Data set: Drude plasma energy and product of resistivity and mean free path of crystals of two elements

The table below gives calculated Drude plasma energy and product of resistivity and mean free path for 6 crystals of two elements, obtained with LAK as implemented in VASP. The calculations use structures previously relaxed with a different method, PBE. Mean atomic masses are included for reference and are derived from the formulae, not from the calculations.

```
crystal           Drude plasma energy (eV)  mean atomic mass (u)  resistivity × mean free path (×10⁻¹⁶ Ω m²)
AlRh (CsCl type)                      4.82                 64.95                                        18.2
MoSb (WC type)                        4.37                108.86                                        15.5
InRh (CsCl type)                      4.96                108.86                                        14.2
MoP (WC type)                         5.45                 63.46                                        11.7
AlAg (P4/mmm)                         8.11                 67.43                                         8.9
TaIn (CsCl type)                      6.16                147.88                                         7.6
```

Sorting the table by product of resistivity and mean free path shows that the Drude plasma energy is mostly lower where the product of resistivity and mean free path is larger, though not in every case. The trend does not hold for AlRh and MoSb. Although AlRh has the larger product of resistivity and mean free path of the two (18.2 ×10⁻¹⁶ Ω m² versus 15.5 ×10⁻¹⁶ Ω m²), its Drude plasma energy of 4.82 eV is higher than that of MoSb (4.37 eV). The largest product of resistivity and mean free path in the table belongs to AlRh (18.2 ×10⁻¹⁶ Ω m²), and the smallest to TaIn (7.6 ×10⁻¹⁶ Ω m²).